Using r2SCAN calculations run in the unnamed plane-wave code, the maximum gap near the Fermi level and maximum shift of a host atom were determined for 10 tellurium vacancies. The results are shown below.

\begin{tabular}{lrrrr}
\hline
crystal & crystal structure & defect & max. gap near the Fermi level (eV) & max. shift of a host atom (Å) \\
\hline
Zn4Cd2Te3S3 & Cm & Te vacancy (site 1 of 3), cell of 35 atoms & 1.5 & 1.2 \\
MgZn4Te5 & R3m & Te vacancy (site 3 of 5), cell of 29 atoms & 1.6 & 0.5 \\
Zn3CdHg3Te7 & R3m & Te vacancy (site 2 of 7), cell of 41 atoms & 0.3 & 1.0 \\
Zn3TeO6 & R3 & Te vacancy, cell of 39 atoms & 1.5 & 0.4 \\
BaTe & CsCl type & Te vacancy, cell of 31 atoms & 1.4 & 0.3 \\
Zn5CdTe6 & Cm & Te vacancy (site 5 of 6), cell of 23 atoms & 1.4 & 1.1 \\
MgZn2Te3 & Imm2 & Te vacancy (next to 2 Mg and 2 Zn), cell of 29 atoms & 2.0 & 1.0 \\
GaCuHg2Te4 & I-4 & Te vacancy, cell of 31 atoms & 0.4 & 1.7 \\
MgZn6Te2Se5 & R3m & Te vacancy (next to 4 Zn), cell of 41 atoms & 0.7 & 0.7 \\
Zn2Hg3Te4Se & R3m & Te vacancy (site 4 of 4), cell of 29 atoms & 0.4 & 0.9 \\
\hline
\end{tabular}

At 1.7 Å, the maximum shift of a host atom of the Te vacancy in GaCuHg2Te4 is largest among these crystals, and at 0.3 Å, that of the Te vacancy in BaTe is smallest. Within this set, the maximum gap near the Fermi level of a crystal gives little indication of its maximum shift of a host atom. Taking the 3 crystals that contain mercury as one group, their mean maximum shift of a host atom comes to 1.2 Å, against 0.7 Å for all other crystals in the table.